The table below covers 13 films with (010) faces. The minimum direct gap, ionisation energy, surface energy and electron affinity in it were calculated with PBE, using Quantum ESPRESSO 7.5.

| crystal | crystal structure | film | minimum direct gap (eV) | ionisation energy (eV) | surface energy (J/m²) | electron affinity (eV) |
|---|---|---|---|---|---|---|
| Ga2InN3(010) | Cm | 15.0 Å | 0.72 | 5.24 | 1.40 | 4.53 |
| ZrGeO4(010) | P2_1/m | 5.6 Å | 3.44 | 6.96 | 0.94 | 3.59 |
| GeSnN2(010) | Ima2 | 7.8 Å | 1.88 | 4.64 | 0.94 | 3.44 |
| AlGa2As3(010) | Imm2 | 6.1 Å | 0.83 | 5.21 | 0.59 | 4.84 |
| La4S5O(010) | Cm | 8.6 Å | 2.37 | 4.47 | 0.58 | 2.11 |
| AlGaInAs3(010) | Cm | 8.3 Å | 1.22 | 5.07 | 0.54 | 3.86 |
| CaMgC4(010) | Cm | 5.5 Å | 2.49 | 5.88 | 0.52 | 3.41 |
| Ga4InSb2As3(010) | Imm2 | 4.3 Å | 0.54 | 4.59 | 0.38 | 4.06 |
| Li2AgBr3(010) | C2/m | 6.0 Å | 2.86 | 6.06 | 0.23 | 3.30 |
| Na3Ag2F5(010) | Immm | 7.3 Å | 1.59 | 5.08 | 0.22 | 3.55 |
| CuSbSe2(010) | Pnma | 10.1 Å | 0.84 | 4.92 | 0.21 | 4.41 |
| ZnCd3Te2Se2(010) | Cm | 11.1 Å | 1.26 | 5.44 | 0.20 | 4.18 |
| K2TaAgS4(010) | Fddd | 13.5 Å | 2.00 | 5.03 | 0.17 | 3.04 |

- If you sort by minimum direct gap, the electron affinity mostly goes down, so a larger minimum direct gap tends to come with a smaller electron affinity.
- Not every crystal fits, though. ZrGeO4(010) has a minimum direct gap of 3.44 eV against 2.00 eV for K2TaAgS4(010), but its electron affinity, at 3.59 eV, is larger than the 3.04 eV of K2TaAgS4(010).
- Among these crystals, AlGa2As3(010) has the largest electron affinity, 4.84 eV, while La4S5O(010) has the smallest, 2.11 eV.